For 9 crystals that contain aluminium, the table gives the effective hole mass and volume per atom as calculated with r2SCAN in GPAW.

```
crystal        structure  hole mass (mₑ)  volume per atom (Å³)
Al4SeC2S             I-4           0.465                  15.9
Al3P2N              P3m1           0.395                  16.9
Al2GaBN4            Pmm2           0.713                   9.5
ScAlP2              P3m1           2.129                  23.3
Al4SbAs3            Amm2           0.252                  24.5
SrAl2As2        P6_3/mmc           0.188                  24.8
Al3AsP2             Imm2           0.366                  21.3
YScAl2N4            Pmmm           0.391                  11.0
Al2GaInSb2As2       Fmm2           0.142                  27.2
```

The volume per atom is largest for Al2GaInSb2As2 (27.2 Å³) and smallest for Al2GaBN4 (9.5 Å³). In general, the effective hole mass is smaller for crystals whose volume per atom is larger. ScAlP2 runs against this tendency: its volume per atom is larger than that of YScAl2N4 (23.3 Å³ vs. 11.0 Å³), but its effective hole mass is larger (2.129 mₑ vs. 0.391 mₑ). For the 3 crystals that contain nitrogen, the mean volume per atom is 12.5 Å³, compared with 22.8 Å³ for the rest.